Table of formation energy and volume per atom for crystals that contain calcium

The following table covers 13 crystals that contain calcium and gives their formation energy and volume per atom as calculated with PBEsol in GPAW.

```
crystal,structure,formation energy (eV/atom),volume per atom (Å³)
CaTi2SnO6,P4/mmm,-2.71,11.7
CaW2O6,P-31m,-2.29,12.8
BaCaZr2O6,Cmmm,-3.31,13.9
CaF2,Pnnm,-3.87,15.7
CaZrIr4,F-43m,-0.54,16.9
CaScGa8,C2/m,-0.30,19.1
CaCuS2,P4/mmm,-1.05,19.3
Ca2Ag2TeC,P-6m2,0.08,21.6
Ca3Ag3Sb2As,P-62m,-0.73,22.9
Ca2AuBi,Heusler,-0.84,26.3
Ca3SiS,P3m1,-0.82,27.4
CaTl2Si2,P4mm,0.23,28.4
CaSc2Sn2,P4mm,-0.29,33.9
```

CaSc2Sn2 tops the table in volume per atom with 33.9 Å³. CaTi2SnO6 sits at the bottom with 11.7 Å³. In general, where the volume per atom is larger, the formation energy is higher too. Compare Ca2AuBi and CaScGa8. The volume per atom of Ca2AuBi is larger, 26.3 Å³ against 19.1 Å³, yet its formation energy of -0.84 eV/atom is lower than the -0.30 eV/atom of CaScGa8. Ca2Ag2TeC and Ca3SiS form another counterexample. Ca3SiS carries the larger volume per atom of the two, 27.4 Å³ to 21.6 Å³, yet Ca3SiS ends up with a lower formation energy, -0.82 eV/atom versus 0.08 eV/atom.